# Band gaps across crystals that contain cadmium

For 12 crystals that contain cadmium, the band gaps were computed at the PBEsol level with Quantum ESPRESSO. The table gives the results. The mean atomic mass listed here is derived from the formula rather than calculated.

```
crystal              band gap (eV)  mean atomic mass (u)
Zn2Cd2Te2SeS (P3m1)            0.6                  90.2
CdH2O2 (Cm)                    1.5                  29.3
ZnAl4CdSe8 (C2)                2.0                  65.5
Na2CdSnS4 (I-42m)              1.9                  50.7
ZnCdWO4 (Pmc2_1)               0.0                  60.8
Ca2MgCdPd (Imm2)               0.0                  64.7
Ga2CdSe4 (P1)                  0.6                  81.1
Mg2CdSnO4 (I4mm)               0.8                  43.0
MgCd3O4 (Pm)                   0.2                  53.2
ZnCd3Se2S2 (R3m)               0.5                  78.1
CdSn4S5 (I4/mmm)               0.0                  74.8
Cd2CuO3 (Immm)                 0.0                  56.1
```

Knowing the mean atomic mass of a crystal here says little about its band gap. ZnAl4CdSe8 and Ca2MgCdPd have nearly the same mean atomic mass, 65.5 u and 64.7 u, but clearly different band gaps, 2.0 eV and 0.0 eV.